This page gives calculated maximum gap near the Fermi level and maximum atomic spin moment for 6 germanium vacancies in crystals that contain oxygen. The calculations were done in SIESTA at the PBEsol level.

| crystal | crystal structure | defect | max. gap near the Fermi level (eV) | max. spin moment of an atom (μB) |
|---|---|---|---|---|
| Zn2GeSnO6 | R3 | Ge vacancy, cell of 39 atoms | 1.51 | 0.381 |
| MgZnGe2O6 | R3 | Ge vacancy (site 1 of 2), cell of 39 atoms | 2.60 | 0.540 |
| GeSnO4 | Pmn2_1 | Ge vacancy, cell of 23 atoms | 0.93 | 0.687 |
| SiGe3N4O2 | P1 | Ge vacancy (site 1 of 3), cell of 29 atoms | 2.06 | 0.769 |
| SiGeN2O | Cm | Ge vacancy, −2.25% biaxial strain in the (100) plane, cell of 29 atoms | 2.80 | 0.770 |
| TiGeO4 | F-43m | Ge vacancy, cell of 23 atoms | 3.67 | 0.877 |

- On the whole, the maximum atomic spin moment and the maximum gap near the Fermi level go up together: a larger maximum atomic spin moment tends to come with a larger maximum gap near the Fermi level.
- The Ge vacancy in GeSnO4 and the Ge vacancy in Zn2GeSnO6 go the other way. Although the maximum atomic spin moment of the Ge vacancy in GeSnO4 (0.687 μB) is larger than that of the Ge vacancy in Zn2GeSnO6 (0.381 μB), the maximum gap near the Fermi level of the Ge vacancy in GeSnO4 (0.93 eV) is smaller than that of the Ge vacancy in Zn2GeSnO6 (1.51 eV).
- The maximum gap near the Fermi level ranges from 0.93 eV for the Ge vacancy in GeSnO4 up to 3.67 eV for the Ge vacancy in TiGeO4.